### Results for crystals that contain rhodium: Fermi velocity and density of states near the Fermi level

Listed below are 6 crystals that contain rhodium with their Fermi velocity and density of states near the Fermi level, as obtained from LDA calculations in GPAW. These calculations were performed on structures that had already been relaxed at the PBE level. No calculation is required for the mean atomic mass, which is fixed by the formula.

| crystal | mean Fermi velocity (×10⁵ m/s) | mean atomic mass (u) | DOS within 0.2 eV of the Fermi level (states/eV per atom) |
|---|---|---|---|
| Co3Rh (Cmmm) | 2.7 | 69.9 | 1.425 |
| RhRe (P4/mmm) | 5.1 | 144.6 | 0.963 |
| NiCuRh (I4mm) | 2.2 | 75.0 | 1.634 |
| NbRh3 (Cu3Au type) | 5.1 | 100.4 | 0.598 |
| CoRh (P3m1) | 2.9 | 80.9 | 1.352 |
| Al2PtRh (P4/mmm) | 6.0 | 88.0 | 0.412 |

Crystals with a higher density of states near the Fermi level tend to have a lower Fermi velocity. The highest Fermi velocity in the table is found for Al2PtRh (6.0 ×10⁵ m/s), the lowest for NiCuRh (2.2 ×10⁵ m/s).